We calculated the density and Debye temperature of 9 crystals that contain yttrium with vdW-DF-cx. The runs were done in SIESTA. The table shows the results.

| crystal | structure | density (g/cm³) | elastic Debye temperature (K) |
|---|---|---|---|
| YPb3 | Cu3Au type | 10.42 | 118.7 |
| YIn3 | Cu3Au type | 7.45 | 232.2 |
| YPbPTe | P4/mmm | 6.70 | 252.9 |
| Cs2NaYF6 | Fm-3m | 4.35 | 262.5 |
| LaYCl6 | P-6 | 3.72 | 271.1 |
| YPt3 | Cu3Au type | 16.53 | 294.2 |
| YPbPS | P4/mmm | 6.18 | 303.8 |
| Rb2NaYF6 | Fm-3m | 3.70 | 310.4 |
| YAl3 | Cu3Au type | 3.69 | 511.3 |

Crystals with a higher density mostly have a lower Debye temperature. One exception is YPt3. It has a higher density than YPbPTe (16.53 g/cm³ against 6.70 g/cm³), but a higher Debye temperature (294.2 K against 252.9 K). Rb2NaYF6 and YAl3 are close in density (3.70 g/cm³ and 3.69 g/cm³). They are far apart in Debye temperature (310.4 K and 511.3 K).